**Calculated density and volume per atom of crystals of space group I4/mmm that contain sulfur**

The 13 crystals of space group I4/mmm that contain sulfur in the table are listed with their density and volume per atom. These were obtained from calculations with PBE in VASP. Unlike the other columns, the mean atomic mass is fixed by the chemical formula.

| crystal | density (g/cm³) | mean atomic mass (u) | volume per atom (Å³) |
|---|---|---|---|
| HgS2 | 6.067 | 88 | 24.1 |
| Ga2Te2S | 5.588 | 85 | 25.4 |
| Y2GeS | 3.324 | 71 | 35.3 |
| InGe3S2 | 4.443 | 66 | 24.7 |
| Zr2SeS2 | 5.097 | 65 | 21.2 |
| MgCd3S4 | 5.033 | 61 | 20.2 |
| ZrGa2S2 | 5.172 | 59 | 18.9 |
| Zn2BeS2O | 3.263 | 37 | 18.6 |
| SiS3 | 2.676 | 31 | 19.3 |
| Mg4S | 1.858 | 26 | 23.1 |
| BeS2 | 2.497 | 24 | 16.2 |
| Be2S3 | 2.535 | 23 | 15.0 |
| Be4S | 1.914 | 14 | 11.8 |

The volume per atom and the mean atomic mass tend to rise together. An exception: Mg4S, with a larger volume per atom than ZrGa2S2 (23.1 Å³ against 18.9 Å³), has a mean atomic mass of 26 u, which is lower than the 59 u of ZrGa2S2.